Computed defect formation energy and density of states near the Fermi level for a set of oxygen interstitials in crystals that contain silicon

Calculations with PBEsol, carried out in VASP, gave the defect formation energy and density of states near the Fermi level of 11 oxygen interstitials in crystals that contain silicon shown in the table.

```
crystal   crystal structure                            defect  defect formation energy (eV)  DOS within 0.4 eV of the Fermi level (states/eV per atom)
Si2Ge3Sn               P3m1  O interstitial, cell of 25 atoms                          −2.4                                                       0.08
Si7C                   Amm2  O interstitial, cell of 33 atoms                          −3.2                                                       0.12
MoSi2                I4/mmm  O interstitial, cell of 28 atoms                           1.8                                                       0.18
Si3Sn2                  R3m  O interstitial, cell of 31 atoms                          −1.9                                                       0.19
CrWSi4                 C2/m  O interstitial, cell of 37 atoms                           1.3                                                       0.23
Ni3PtSi4               Amm2  O interstitial, cell of 33 atoms                          −0.6                                                       0.28
HfTiSi4                C2/m  O interstitial, cell of 37 atoms                          −1.1                                                       0.29
YbSi                   Cmcm  O interstitial, cell of 33 atoms                          −4.5                                                       0.34
Ti4Si7Ge                 C2  O interstitial, cell of 25 atoms                          −1.0                                                       0.36
TiSi                   Pnma  O interstitial, cell of 33 atoms                          −1.4                                                       0.45
TiTaSi2                R-3m  O interstitial, cell of 29 atoms                          −0.3                                                       0.53
```

In this set of crystals, the defect formation energy varied without any apparent dependence on the density of states near the Fermi level.

Only neutral defects were considered, with energies referenced to exchange of atoms with the pure elements.